### Band gaps for a set of crystals that contain silicon

The table below lists the band gaps of 18 crystals that contain silicon, calculated with HSE06 in VASP 6.6.1. Before these calculations, all structures were relaxed using PBEsol. The column for mean atomic mass follows from each formula and is not an output of the calculations.

| crystal | structure | mean atomic mass (u) | band gap (eV) |
|---|---|---|---|
| ZrSiSe | P4/nmm | 66 | 0.00 |
| HfBeSi | P6_3/mmc | 72 | 0.00 |
| Si7GeSn4 | Cm | 62 | 0.66 |
| Si3Ge4Sn | P-43m | 62 | 0.82 |
| SiGe5 | P2/m | 65 | 0.83 |
| Si4GeSn | I-4m2 | 51 | 0.85 |
| Si7Ge | P3m1 | 34 | 0.93 |
| SiGe | I2_12_12_1 | 50 | 0.98 |
| TiNiSi | half-Heusler | 45 | 1.04 |
| OsSi | P2_13 | 109 | 1.15 |
| Na2MoSiO6 | R-3 | 27 | 2.77 |
| Si3PbC4 | P-43m | 42 | 2.83 |
| SiSn3O8 | Cmmm | 43 | 3.09 |
| Hf3SiGe2N8 | Pm | 59 | 3.23 |
| ZrSi2GeO8 | Cmm2 | 29 | 4.34 |
| HfSi2SnO8 | I-4m2 | 40 | 4.64 |
| Si3SnO8 | Cmmm | 28 | 5.36 |
| Si3GeO8 | C2/m | 24 | 5.81 |

For the 6 entries that contain oxygen, the mean band gap comes to 4.33 eV. For the rest it is 1.11 eV. Crystals with a higher mean atomic mass mostly have a smaller band gap, though not in every case. One exception: Hf3SiGe2N8 has the higher mean atomic mass (59 u against 34 u for Si7Ge), yet its band gap (3.23 eV) is larger than that of Si7Ge (0.93 eV). Another departure from the trend involves OsSi and Si7GeSn4. Although the mean atomic mass of OsSi is higher (109 u versus 62 u), its band gap of 1.15 eV is larger than the value of 0.66 eV for Si7GeSn4.